## Table of band gaps for crystals of space group R-3

Calculated band gaps are given here for 6 crystals of space group R-3. The method is evGW0@r2SCAN, and the program is VASP 6.6.1. The structures used here come from an earlier relaxation with HSE06. Mean atomic masses come from the chemical formula alone.

| crystal | mean atomic mass (u) | band gap (eV) |
|---|---|---|
| ScGaB2O6 | 23 | 8.088 |
| ScInB2O6 | 28 | 6.697 |
| ZnGeO3 | 37 | 5.051 |
| ZnGeS3 | 47 | 2.255 |
| BaSbO3 | 61 | 1.684 |
| Ba2BiSbO6 | 70 | 3.206 |

- Of the crystals in the table, ScGaB2O6 has the largest band gap, at 8.088 eV. The smallest band gap belongs to BaSbO3, at 1.684 eV.
- In most pairs of crystals, the one with the larger band gap has the lower mean atomic mass.
- Compare Ba2BiSbO6 with ZnGeS3. The band gap of Ba2BiSbO6 is larger: 3.206 eV against 2.255 eV. The mean atomic mass of Ba2BiSbO6 is higher: 70 u against 47 u.